Listed are 15 crystals of three elements together with their band gaps. The values were calculated in PySCF with WC. The calculations start from structures that had already been relaxed at the r2SCAN level. The column giving the mean atomic mass follows from the formula and therefore carries no computational uncertainty.

| crystal | structure | mean atomic mass (u) | band gap (eV) |
|---|---|---|---|
| TaVN2 | P3m1 | 65 | 0.0 |
| La5Sn3I | P6_3/mcm | 131 | 0.0 |
| Al9CuAg2 | P4/mmm | 44 | 0.0 |
| CuRhMo2 | P4mm | 90 | 0.0 |
| Al2PN | P3m1 | 25 | 0.0 |
| In2PN | P3m1 | 69 | 0.0 |
| Ga2PN | P3m1 | 46 | 0.0 |
| ScAuGe | half-Heusler | 105 | 0.3 |
| B2PN | P3m1 | 17 | 0.4 |
| Pb3Te2Se | P-3m1 | 159 | 0.6 |
| AlAgTe2 | I-42d | 98 | 1.1 |
| K2Bi4S7 | C2/c | 88 | 1.3 |
| ScInN2 | P3m1 | 47 | 1.4 |
| BaTiO3 | Amm2 | 47 | 2.2 |
| NbBO4 | I4_1/amd | 28 | 2.7 |

The mean atomic mass does not appear to follow the band gap in any systematic way for the crystals listed here. Separating the 4 crystals that contain phosphorus from the others gives mean band gap values of 0.1 eV and 0.9 eV respectively.